The table lists mean nearest-neighbour distance and effective hole mass for 14 crystals of space group Cm. All values were calculated with LDA in CP2K. Not every crystal listed is known to be makeable. Calculations of this kind cannot decide that, and some exist only on paper.

```
crystal       mean nearest-neighbour distance (Å)  hole mass (mₑ)
Cd3SeS2                                     2.529            0.22
Mg2GeSnO4                                   1.972            1.14
Si2GeSn3N8                                  1.902            0.71
GaAlN2                                      1.893            0.59
ScAl3O6                                     1.851            2.06
Zn4Pb4SeS7                                  2.406            0.58
Mg2ZnCdSeS3                                 2.390            0.43
AlGaIn4Se3S3                                2.519            0.38
ScAlIn2O6                                   1.966            3.16
GaAlP2                                      2.342            0.33
Si2SeS3                                     2.149            1.35
Ga4Te3S                                     2.475            0.32
Al6AsP5                                     2.355            0.32
Ga2Se3S2                                    2.375            0.30
```

The largest mean nearest-neighbour distance in the table belongs to Cd3SeS2, at 2.529 Å, and the smallest to ScAl3O6, at 1.851 Å. As a rule, the entries with a larger mean nearest-neighbour distance are those with a smaller effective hole mass. The trend does not hold for AlGaIn4Se3S3 and Ga2Se3S2. Although the mean nearest-neighbour distance of AlGaIn4Se3S3 is larger (2.519 Å versus 2.375 Å), its effective hole mass is larger (0.38 mₑ versus 0.30 mₑ). Mg2GeSnO4 and ScAlIn2O6 have nearly the same mean nearest-neighbour distance, 1.972 Å and 1.966 Å, but clearly different effective hole masses, 1.14 mₑ and 3.16 mₑ.